# Phonon-limited electron mobility at 300 K, density, phonon-limited hole mobility at 300 K and volume per atom computed for crystals with the half-Heusler structure

Calculations with r2SCAN in VASP yielded the phonon-limited electron mobility at 300 K, density, phonon-limited hole mobility at 300 K and volume per atom of 13 crystals with the half-Heusler structure, which are listed below. For the mobility, the bands were fitted to HSE06 in VASP, and the electron–phonon couplings come from a GGA in Quantum ESPRESSO.

| crystal | electron mobility at 300 K (cm²/(V s)) | density (g/cm³) | hole mobility at 300 K (cm²/(V s)) | volume per atom (Å³) |
|---|---|---|---|---|
| BaSrSi | 19 | 3.5 | 25 | 40.13 |
| HfPdGe | 149 | 10.5 | 133 | 18.83 |
| TaGaPt | 542 | 13.6 | 226 | 18.18 |
| LiZnN | 838 | 5.0 | 64 | 9.61 |
| NbRuSb | 419 | 9.0 | 111 | 19.50 |
| BaSrSn | 26 | 4.1 | 16 | 46.50 |
| HfRhAs | 416 | 10.8 | 228 | 18.33 |
| LiMgAs | 233 | 3.0 | 70 | 19.45 |
| ScPdAs | 70 | 6.6 | 943 | 18.95 |
| LiZnSb | 203 | 5.0 | 423 | 21.29 |
| TaIrGe | 527 | 13.8 | 108 | 17.89 |
| LiZnP | 241 | 3.7 | 138 | 15.45 |
| TaAlPt | 1023 | 12.2 | 275 | 18.32 |

The volume per atom is largest for BaSrSn (46.50 Å³) and smallest for LiZnN (9.61 Å³). In general, a higher phonon-limited electron mobility at 300 K is accompanied by a smaller volume per atom. Not all crystals follow this pattern. The phonon-limited electron mobility at 300 K is higher for NbRuSb (419 cm²/(V s)) than for HfPdGe (149 cm²/(V s)), whereas the volume per atom of NbRuSb (19.50 Å³) is larger than that of HfPdGe (18.83 Å³). TaAlPt and LiZnP likewise do not follow the tendency. With 1023 cm²/(V s), the phonon-limited electron mobility at 300 K of TaAlPt is higher than the 241 cm²/(V s) of LiZnP, but its volume per atom (18.32 Å³) is larger than that of LiZnP (15.45 Å³).